**Computed effective electron mass, density, band gap and volume per atom of crystals of space group Cm that contain sulfur**

Below are 18 crystals of space group Cm that contain sulfur with their effective electron mass, density, band gap and volume per atom. All values are calculated: PBE, run in the unnamed plane-wave code. Measured band gaps are usually larger than those from PBE.

```
crystal        electron mass (mₑ)  density (g/cm³)  band gap (eV)  volume per atom (Å³)
Zn3PbTe2SeS                 0.286            5.656          0.870                28.242
Ge2SnTe2S                   0.230            5.516          0.604                27.658
Zn4Cd4Te7S                  0.065            5.410          0.473                31.394
Cd6TeSe2S3                  0.078            5.074          0.444                28.807
MgCd4Te4S                   0.092            5.026          0.806                33.584
Sn4Se5S3                    0.342            4.993          0.412                26.770
Cd5Se2S3                    0.088            4.939          0.736                27.439
LaYTa2S8                    0.436            4.898          0.334                23.907
Zn4Cd2TeSe2S3               0.096            4.881          0.334                24.612
MgHgS2                      0.142            4.816          0.948                24.912
Zn2Cd3Se2S3                 0.104            4.814          0.938                24.911
Zn3Be2Te3S2                 0.167            4.742          0.503                23.151
MgZn4HgSe2S4                0.136            4.693          0.969                22.780
Zn3CdSeS3                   0.138            4.480          1.446                22.409
AlGaIn2S6                   0.169            3.968          1.146                21.708
Na4SiGeS5O                  0.524            2.196          2.176                23.252
Na4GeCS6                    1.401            2.090          1.271                24.432
K2Na2H4SeS3                 0.359            1.904          2.764                22.048
```

The 3 crystals that contain sodium have a mean band gap of 2.070 eV. The others average 0.731 eV. A higher density tends to go with a smaller band gap, though not in every case. Compare Zn3PbTe2SeS and Zn4Cd2TeSe2S3. The density of Zn3PbTe2SeS is higher (5.656 g/cm³ against 4.881 g/cm³), but its band gap, 0.870 eV, is larger than that of Zn4Cd2TeSe2S3, 0.334 eV.